# Data for point defects in crystals that contain silicon: outward shift of the neighbours and gap between filled and empty levels

Calculations with PBEsol in VASP were performed for 17 point defects in crystals that contain silicon, and the resulting outward shift of the neighbours and gap between filled and empty levels are collected in the table below.

| crystal | crystal structure | defect | mean outward shift of neighbours (Å) | gap between filled and empty levels (eV) |
|---|---|---|---|---|
| Si11Ge | Pmm2 | Si vacancy (site 6 of 7), cell of 23 atoms | -0.25 | 0.00 |
| SiGeSnN4 | Pm | Ge vacancy (site 1 of 2), cell of 27 atoms | 0.16 | 0.00 |
| Si | P6_3/mmc | Si vacancy, cell of 35 atoms | -0.23 | 0.00 |
| Si5GeN8 | Pm | N vacancy (site 7 of 8), cell of 27 atoms | -0.08 | 0.00 |
| SiGeSn2 | P-4m2 | Sn-on-Ge antisite, +0.5% biaxial strain in the (001) plane, cell of 32 atoms | 0.13 | 0.00 |
| Cd4SiGeO8 | P2/m | Si-on-Cd antisite (site 1 of 2), cell of 28 atoms | -0.22 | 0.00 |
| Si9Ge | R3m | Si vacancy (site 5 of 9), cell of 39 atoms | -0.16 | 0.00 |
| ZnSiAs2 | I-42d | As-on-Zn antisite, cell of 32 atoms | 0.15 | 0.00 |
| SiSn | R-3m | Sn vacancy (next to 3 Si and 1 Sn), cell of 31 atoms | -0.31 | 0.00 |
| Si2SnO6 | C2 | Sn vacancy, cell of 35 atoms | 0.03 | 0.29 |
| BaHg2Si2Se7 | Pc | Se-on-Si antisite (site 2 of 2), cell of 24 atoms | 0.26 | 0.83 |
| SiGeSn2O8 | I-4 | Ge-on-Sn antisite (4-fold site), cell of 24 atoms | -0.16 | 1.26 |
| SiPb6O8 | P6_3mc | Si-on-Pb antisite (site 1 of 2), cell of 30 atoms | -0.20 | 1.35 |
| SnSiO4 | P-42_1m | O vacancy (3-fold site), cell of 23 atoms | -0.03 | 1.79 |
| Ge2SiN4 | I-42d | Ge-on-Si antisite, cell of 28 atoms | 0.09 | 2.51 |
| SiGe5N8 | Pm | Si-on-Ge antisite (site 4 of 5), cell of 28 atoms | -0.08 | 2.57 |
| SiO2 | C2/c | O vacancy (site 5 of 5), cell of 23 atoms | -0.29 | 5.39 |

The largest outward shift of the neighbours in the table is found for the Se-on-Si antisite in BaHg2Si2Se7 (0.26 Å), the smallest for the Sn vacancy in SiSn (-0.31 Å). No consistent connection is found between the outward shift of the neighbours and the gap between filled and empty levels of the crystals listed.